Below are PBE values of maximum gap near the Fermi level and defect formation energy for 14 point defects in crystals that contain indium, all calculated with CP2K.

```
crystal     crystal structure                                               defect  max. gap near the Fermi level (eV)  defect formation energy (eV)
ScInO3                    R32                  Sc-on-In antisite, cell of 40 atoms                                2.90                          -5.1
Sc2AlInO6                  R3                  Al-on-In antisite, cell of 40 atoms                                3.67                          -3.3
AlGa3In4N8                P-4    Al-on-In antisite (site 1 of 3), cell of 32 atoms                                0.64                          -2.9
KInP2S7                    C2            S vacancy (site 4 of 4), cell of 32 atoms                                1.95                           0.6
Al3InO6                    R3                    Li interstitial, cell of 41 atoms                                3.28                           0.9
AlIn3P4                 P-43m                   P-on-In antisite, cell of 32 atoms                                0.53                           2.2
GaInTeSe                    –                  In vacancy, sheet, cell of 35 atoms                                0.35                           2.4
GaInS2                      –    S vacancy (next to 3 Ga), sheet, cell of 35 atoms                                0.77                           3.0
ScAlIn2O6                  Cm                    In interstitial, cell of 31 atoms                                0.66                           3.3
AlGaInP3                 Imm2                    Al interstitial, cell of 31 atoms                                1.11                           3.3
InAlN2                    R3m  N vacancy (next to 3 Al and 1 In), cell of 27 atoms                                1.65                           3.5
Al3InN4                    Pm            N vacancy (site 3 of 4), cell of 31 atoms                                2.35                           4.0
AlInO3                    R3c                  In-on-Al antisite, cell of 40 atoms                                2.25                           4.7
In2CdO4                spinel                         Cd vacancy, cell of 27 atoms                                0.66                           5.5
```

Compared across the table, maximum gap near the Fermi level and defect formation energy follow no evident pattern. Only neutral defects are considered, and the pure elements serve as the reservoir for exchanged atoms.